## Crystals that contain selenium: maximum lasting d-shell moment and maximum instantaneous d-shell moment

The values in this table are maximum lasting d-shell moment and maximum instantaneous d-shell moment for 14 crystals that contain selenium, calculated in w2dynamics 1.1.5 on the bands of Quantum ESPRESSO 7.5 at the PBEsol+DMFT level. Before these calculations, the structures had been relaxed with a different method, PBEsol. DMFT describes the paramagnet at 600 K.

```
crystal                 max. lasting moment of a d shell (μB)  max. instantaneous moment of a d shell (μB)
Mn4Se3S (P-43m)                                         4.419                                         4.47
Cr2CoSe4 (C2/m)                                         3.090                                         3.35
MgVSe2 (C2/m)                                           2.975                                         3.09
SrMnSeO6 (P312)                                         2.939                                         3.15
Ba2CoCu2Se2O2 (I4/mmm)                                  2.636                                         2.70
FeCu3Se4 (P-43m)                                        2.355                                         2.70
MoSe2 (Pa-3)                                            1.666                                         2.31
Ba2NiCu2Se2O2 (I4/mmm)                                  1.345                                         1.52
TaVSe5 (P-1)                                            0.879                                         2.04
NiSe (rock salt)                                        0.181                                         1.05
BaNiSe3 (P6_3/mmc)                                      0.138                                         0.98
Ba2NiPtSe6 (P-3m1)                                      0.119                                         1.09
PdPt3Se8 (R-3)                                          0.064                                         0.88
BaTiSe3 (P4mm)                                          0.010                                         1.50
```

On the whole, the maximum lasting d-shell moment rises along with the maximum instantaneous d-shell moment: where the maximum instantaneous d-shell moment is larger, the maximum lasting d-shell moment is usually larger too. The trend does not hold everywhere. BaTiSe3 has a larger maximum instantaneous d-shell moment than BaNiSe3 (1.50 μB vs. 0.98 μB), and still its maximum lasting d-shell moment (0.010 μB) is smaller than that of BaNiSe3 (0.138 μB).